Values: Young's modulus, elastic constant C11 and lattice parameter a of 17 crystals with the zinc-blende structure, obtained from PBE calculations run in Quantum ESPRESSO.

\begin{tabular}{lrrr}
\hline
crystal & Young's modulus (GPa) & C11 (GPa) & a (Å) \\
\hline
GaN & 255.0 & 253.4 & 4.55 \\
BN & 858.1 & 781.3 & 3.62 \\
CdS & 46.9 & 66.5 & 5.94 \\
TiC & 109.0 & 192.4 & 4.73 \\
InN & 133.9 & 158.7 & 5.05 \\
NbC & 183.9 & 285.9 & 4.84 \\
ZnO & 108.6 & 157.1 & 4.62 \\
ZrC & 102.1 & 174.8 & 5.09 \\
InP & 79.1 & 87.1 & 5.96 \\
AlN & 300.1 & 281.3 & 4.40 \\
GeSn & 70.5 & 72.9 & 6.21 \\
AlP & 118.9 & 125.6 & 5.51 \\
SiGe & 133.7 & 130.0 & 5.60 \\
SiC & 433.2 & 383.6 & 4.38 \\
ScN & 122.9 & 171.2 & 4.89 \\
SnC & 205.9 & 196.2 & 5.09 \\
MgTe & 33.4 & 44.3 & 6.51 \\
\hline
\end{tabular}

- Crystals with a higher elastic constant C11 mostly have a smaller lattice parameter a.
- The trend fails for SnC against ZnO. With the higher elastic constant C11 (196.2 GPa against 157.1 GPa), SnC has the larger lattice parameter a (5.09 Å against 4.62 Å).
- Of all entries, MgTe has the largest lattice parameter a, at 6.51 Å, while BN has the smallest, at 3.62 Å.
- Mean lattice parameter a: 4.50 Å for the 5 crystals that contain nitrogen, 5.37 Å for the rest.